Calculations with r2SCAN in VASP give the formation energy, effective electron mass and mean nearest-neighbour distance of the 14 crystals that contain aluminium shown in the table.

| crystal | formation energy (eV/atom) | electron mass (mₑ) | mean nearest-neighbour distance (Å) |
|---|---|---|---|
| ScAlO3 (R-3c) | -3.53 | 2.26 | 1.912 |
| Al5GaN6 (P-6m2) | -1.37 | 0.35 | 1.903 |
| YScAlN3 (P3m1) | -1.73 | 0.31 | 2.221 |
| ZnAlInO4 (Imma) | -2.29 | 0.28 | 1.971 |
| Al2BiSe4 (P4/nnc) | -0.87 | 0.57 | 2.484 |
| Li2LaAlO4 (C2/m) | -2.71 | 0.56 | 1.900 |
| Al2Si2O7 (Fd-3m) | -2.87 | 0.39 | 1.798 |
| NbAlO4 (Cmmm) | -2.97 | 0.92 | 1.938 |
| Al2GaInP4 (R3m) | -0.57 | 0.36 | 2.383 |
| Y2Sc3AlN6 (Cm) | -1.86 | 0.27 | 2.163 |
| AlIn4As4P (Cm) | -0.43 | 0.05 | 2.547 |
| Al6AsP5 (C222) | -0.73 | 0.32 | 2.377 |
| YAl4N5 (I4/m) | -1.36 | 0.40 | 1.975 |
| ScAl2Ag3O6 (C2/m) | -2.30 | 0.52 | 1.983 |

A larger mean nearest-neighbour distance mostly goes with a higher formation energy in this table. An exception: ScAl2Ag3O6 has a larger mean nearest-neighbour distance than Al5GaN6 (1.983 Å and 1.903 Å), but the formation energy of ScAl2Ag3O6, -2.30 eV/atom, is lower than that of Al5GaN6, -1.37 eV/atom. The tendency fails for ScAlO3 and Li2LaAlO4 too. Although the mean nearest-neighbour distance of ScAlO3, 1.912 Å, is larger than that of Li2LaAlO4, 1.900 Å, the formation energy of ScAlO3, -3.53 eV/atom, is lower than that of Li2LaAlO4, -2.71 eV/atom. At one end of the mean nearest-neighbour distance range stands AlIn4As4P with 2.547 Å. At the other end stands Al2Si2O7 with 1.798 Å. The mean nearest-neighbour distance hardly separates ScAlO3 (1.912 Å) from Al5GaN6 (1.903 Å). The formation energy does: -3.53 eV/atom against -1.37 eV/atom.